A table of 9 crystals that contain gallium is given below, with the volume per atom, band gap and density of each. These quantities were computed with PBE, and VASP was used for the calculations.

```
crystal,volume per atom (Å³),band gap (eV),density (g/cm³)
AlGaInSb3 (P-4m2),32.178,0.0,5.0
Ga5InSb3As3 (Cm),27.788,0.0,5.2
GaSb2As2P (I-4m2),28.500,0.0,4.8
Li4Ga2CdPd (R3m),15.587,0.0,5.1
Al3GaSb4 (R3m),30.200,0.5,4.4
Al4GaIn2As6P (Cm),24.699,0.9,4.3
Al6GaAs6P (R3m),23.163,1.3,3.6
ScAlGa2N4 (Cmm2),9.960,1.4,5.6
Sc2GaBN4 (Aem2),10.917,1.5,4.3
```

The 4 crystals that contain antimony have a mean band gap of 0.1 eV. For the others, a mean of 1.0 eV is found. In general, the band gap tends to be smaller where the volume per atom is larger. This is a tendency, not a strict rule. An exception to this tendency is formed by Al3GaSb4 and Li4Ga2CdPd. The volume per atom of Al3GaSb4 is larger (30.200 Å³ against 15.587 Å³), yet its band gap (0.5 eV) is larger than that of Li4Ga2CdPd (0.0 eV).